Table of maximum shift of a host atom, defect formation energy and density of states near the Fermi level for point defects in crystals that contain tantalum

This table holds calculated maximum shift of a host atom, defect formation energy and density of states near the Fermi level for 10 point defects in crystals that contain tantalum. The method was r2SCAN+rVV10, run in the unnamed code.

| crystal | crystal structure | defect | max. shift of a host atom (Å) | defect formation energy (eV) | DOS within 0.4 eV of the Fermi level (states/eV per atom) |
|---|---|---|---|---|---|
| Ta3Nb | Fm-3m | Ta-on-Nb antisite, cell of 32 atoms | 0.019 | 0.01 | 1.2 |
| TaNbCo6 | P-6m2 | O interstitial, cell of 25 atoms | 0.280 | -1.14 | 0.9 |
| Ta4Co3 | P6/mmm | B interstitial, cell of 29 atoms | 0.549 | 0.32 | 0.8 |
| TaSn2 | I4/mcm | Ta vacancy, cell of 23 atoms | 0.074 | 1.42 | 0.6 |
| TaS2 | R3m | S vacancy (site 2 of 4), cell of 23 atoms | 0.469 | 1.23 | 0.4 |
| TiTaNb2C4 | P2/m | Nb vacancy (site 1 of 2), cell of 31 atoms | 0.089 | 5.38 | 0.3 |
| TaWSe2S2 | P3m1 | Ta vacancy, cell of 23 atoms | 0.158 | 4.57 | 0.2 |
| TaWMo2S8 | Pmm2 | Mo-on-S antisite (next to 2 Mo and 1 W), cell of 24 atoms | 0.305 | 4.33 | 0.2 |
| Ta5NbN6 | Pm | N vacancy (site 6 of 6), cell of 23 atoms | 0.086 | 3.82 | 0.2 |
| TaMo3S8 | Pmm2 | O interstitial, cell of 25 atoms | 0.306 | -0.14 | 0.2 |

Knowing the defect formation energy of a crystal in this table says little about its maximum shift of a host atom. The maximum shift of a host atom is largest for the B interstitial in Ta4Co3 and smallest for the Ta-on-Nb antisite in Ta3Nb. The values are 0.549 Å and 0.019 Å. Defect energies refer to exchange of atoms with the pure elements. The defects are neutral.